Log entry: density of states near the Fermi level and work function of films with (001) faces

The numbers in this table are calculated, not measured: density of states near the Fermi level and work function for 9 films with (001) faces, from r2SCAN runs in VASP 6.6.1. The structures used here were relaxed with PBEsol first.

```
crystal     crystal structure                    film  DOS within 0.2 eV of the Fermi level (states/eV per atom)  work function (eV)
TaW2(001)                Fmmm                  13.5 Å                                                      0.578               4.911
VNi2(001)                   –  8 Å, Ni at the surface                                                      1.362               4.946
Ti2Zn(001)             I4/mmm                   5.4 Å                                                      2.515               4.032
W2Mo(001)              I4/mmm                   9.4 Å                                                      0.992               4.108
TiN(001)            rock salt                   6.3 Å                                                      0.386               2.769
IrWO4(001)             P2_1/c                  10.4 Å                                                      0.264               5.301
RuO2(001)              rutile                   4.6 Å                                                      0.549               4.467
RhRu2(001)               Cmcm                   8.5 Å                                                      1.166               5.099
HfN(001)            rock salt                   6.7 Å                                                      0.307               2.062
```

The work function of IrWO4(001) is largest in the table at 5.301 eV, while that of HfN(001) is smallest at 2.062 eV. In this table, work function and density of states near the Fermi level don't show any clear relation. A close match in work function doesn't mean a close density of states near the Fermi level. Compare Ti2Zn(001) (4.032 eV, 2.515 states/eV per atom) with W2Mo(001) (4.108 eV, 0.992 states/eV per atom).